For 12 single layers, the minimum direct gap and mean nearest-neighbour distance were calculated with optB88-vdW, using VASP 6.6.1. The results are given in the table below.

```
crystal	minimum direct gap (eV)	mean nearest-neighbour distance (Å)
HfS2	2.050	2.5511
ZrAsBr	1.864	2.7068
WS2	1.820	2.4257
ZrS2	1.675	2.5742
WO2	1.663	2.0545
HfSeS	1.594	2.5952
SiSeS	1.395	2.3964
WTeSe	1.320	2.6276
Bi2Te2Se	1.218	3.0461
Sc2Te2Se	1.111	2.7952
Sb2Te2Se	1.013	2.9838
GeBiSbTe4	0.620	3.0184
```

The minimum direct gap and the mean nearest-neighbour distance mostly move in opposite directions. A crystal with a larger minimum direct gap usually has a smaller mean nearest-neighbour distance. One exception: ZrAsBr has a larger minimum direct gap than SiSeS (1.864 eV against 1.395 eV), while the mean nearest-neighbour distance of ZrAsBr is larger (2.7068 Å against 2.3964 Å). HfS2 and WO2 likewise go against the tendency. With a minimum direct gap of 2.050 eV, HfS2 is above WO2 at 1.663 eV. Even so, the mean nearest-neighbour distance of HfS2 is larger: 2.5511 Å against 2.0545 Å. The minimum direct gap of ZrS2 (1.675 eV) is close to that of WO2 (1.663 eV), but the mean nearest-neighbour distance is clearly different, at 2.5742 Å against 2.0545 Å. Taking the 5 crystals that contain tellurium as one group, their mean minimum direct gap is 1.056 eV. The remaining crystals have a mean of 1.723 eV.